We calculated the lattice parameter a, heat capacity at 300 K and density of 17 crystals of space group P3m1 that contain antimony with PET-OMAD-S in UPET and list the results below.

| crystal | a (Å) | isobaric heat capacity at 300 K (J/(K·mol of atoms)) | density (g/cm³) |
|---|---|---|---|
| GaIn2Sb3 | 4.509 | 24.31 | 5.649 |
| In2SbAs | 4.444 | 24.08 | 5.639 |
| GaInSb2 | 4.445 | 24.07 | 5.634 |
| AlIn2Sb3 | 4.516 | 23.93 | 5.269 |
| In2SbP | 4.358 | 23.64 | 5.336 |
| Ga4SbAs3 | 4.067 | 23.58 | 5.385 |
| AlInSbAs | 4.320 | 23.37 | 4.913 |
| NaLi5Sb2 | 4.709 | 23.03 | 3.002 |
| AlInSbP | 4.175 | 22.75 | 4.569 |
| Ga3SbP2 | 3.987 | 22.75 | 4.797 |
| Al4Sb3As | 4.255 | 22.69 | 4.137 |
| Al4SbAs3 | 4.084 | 22.41 | 3.874 |
| Al3Sb2P | 4.182 | 22.29 | 3.786 |
| Al2InSbP2 | 4.050 | 22.27 | 4.003 |
| Al2BSb3 | 4.108 | 22.01 | 4.722 |
| Al2SbP | 4.082 | 21.98 | 3.509 |
| GaB2Sb3 | 3.854 | 21.03 | 6.037 |

Crystals with a higher heat capacity at 300 K tend to have a larger lattice parameter a as well. One departure from this trend concerns Ga4SbAs3 and Al4Sb3As. Although the heat capacity at 300 K of Ga4SbAs3 is higher (23.58 J/(K·mol of atoms) versus 22.69 J/(K·mol of atoms)), its lattice parameter a is smaller (4.067 Å versus 4.255 Å). At the top of the heat capacity at 300 K scale stands GaIn2Sb3 with 24.31 J/(K·mol of atoms), at the bottom GaB2Sb3 with 21.03 J/(K·mol of atoms).